Debye temperature, minimum optical phonon frequency and Young's modulus for a set of crystals of space group Pm

For 11 crystals of space group Pm we calculated the Debye temperature, minimum optical phonon frequency and Young's modulus with PET-OMat-S, using UPET, and collected the results in the table below.

```
crystal      elastic Debye temperature (K)  min. optical phonon at Γ (cm⁻¹)  Young's modulus (GPa)
V3Ga3N8                             458.90                             62.8                  121.4
Co3PdGe4                            361.07                             97.1                  152.9
ZrHfN                               424.39                             69.9                  259.6
TiNiIr2Si4                          206.32                             81.3                   55.1
Ti7NiSi8                            549.30                             70.9                  184.6
Sc2Ga3InN6                          533.98                             41.8                  209.6
HfNiPt2Si4                          251.74                             75.5                   95.7
Zn3Ni3Ge2                           281.78                             86.3                   88.4
Pd4Ir4Si7Ge                         363.31                             59.1                  192.5
Nb2CoCu                             366.63                            111.0                  168.9
AlGaTl4Sb6                          160.10                             13.6                   41.6
```

The highest minimum optical phonon frequency here is that of Nb2CoCu, 111.0 cm⁻¹, and the lowest is that of AlGaTl4Sb6, 13.6 cm⁻¹. Knowing the minimum optical phonon frequency of a crystal in this table tells you little about its Young's modulus. Of the crystals in the table, 3 contain gallium. Their minimum optical phonon frequency averages 39.4 cm⁻¹, while the other crystals average 81.4 cm⁻¹.